**Crystals of two elements: volume per atom, density and elastic constant C13**

This table holds calculated volume per atom, density and elastic constant C13 for 9 crystals of two elements. The method is MACE-MPA-0, the program MACE 0.3.16. Mean atomic masses are taken from the formulas, not from the calculations.

\begin{tabular}{lrrrrr}
\hline
crystal & structure & volume per atom (Å³) & mean atomic mass (u) & density (g/cm³) & C13 (GPa) \\
\hline
Co3Cu & P-6m2 & 11.2 & 60 & 8.9 & 88.65 \\
Fe3Ni2 & R-3m & 11.7 & 57 & 8.1 & 83.46 \\
V13Co3 & P4/mmm & 12.8 & 52 & 6.8 & 162.31 \\
Al4Ag3 & R3m & 16.8 & 62 & 6.1 & 61.21 \\
SrC2 & I4/mmm & 18.9 & 37 & 3.3 & 12.90 \\
ZrTa & R-3m & 20.4 & 136 & 11.1 & 102.73 \\
SiGe3 & P-6m2 & 22.7 & 61 & 4.5 & 39.39 \\
GaAs & wurtzite & 23.7 & 72 & 5.1 & 32.55 \\
TaI4 & P4/mcc & 45.5 & 138 & 5.0 & 1.54 \\
\hline
\end{tabular}

The highest elastic constant C13 in the table belongs to V13Co3, 162.31 GPa, the lowest to TaI4, 1.54 GPa. The density mostly rises with the elastic constant C13: a higher elastic constant C13 tends to mean a higher density. V13Co3 and Co3Cu run against this: V13Co3 has the higher elastic constant C13 (162.31 GPa against 88.65 GPa), yet its density is lower (6.8 g/cm³ against 8.9 g/cm³).